# Ionisation energy, mean nearest-neighbour distance and minimum direct gap for films that contain silicon

The ionisation energy, mean nearest-neighbour distance and minimum direct gap below were calculated for 7 films that contain silicon with PBEsol, using Quantum ESPRESSO.

| crystal | crystal structure | film | ionisation energy (eV) | mean nearest-neighbour distance (Å) | minimum direct gap (eV) |
|---|---|---|---|---|---|
| Mg2Si(110) | antifluorite | 4.5 Å | 3.812 | 2.6768 | 0.527 |
| Si6SnC(11-20) | R3m | 3.7 Å | 4.738 | 2.1218 | 0.560 |
| TiSiC2(11-20) | P6_3mc | 6.4 Å | 4.491 | 1.8668 | 0.882 |
| ZnSiN2(11-20) | P3m1 | 4.6 Å | 5.620 | 1.7514 | 1.169 |
| MgSiN2(100) | Pna2_1 | 10.6 Å | 4.836 | 1.7815 | 2.338 |
| Y2HfSiO7(010) | Cm | 13.8 Å | 5.633 | 1.8519 | 4.037 |
| SiO2(110) | C222_1 | 8.7 Å | 8.259 | 1.6198 | 5.233 |

The ionisation energy is mostly higher where the minimum direct gap is larger. TiSiC2(11-20) and Si6SnC(11-20) break the pattern. The minimum direct gap of TiSiC2(11-20) is larger (0.882 eV against 0.560 eV), but its ionisation energy is lower (4.491 eV against 4.738 eV). The largest minimum direct gap belongs to SiO2(110) (5.233 eV), the smallest to Mg2Si(110) (0.527 eV).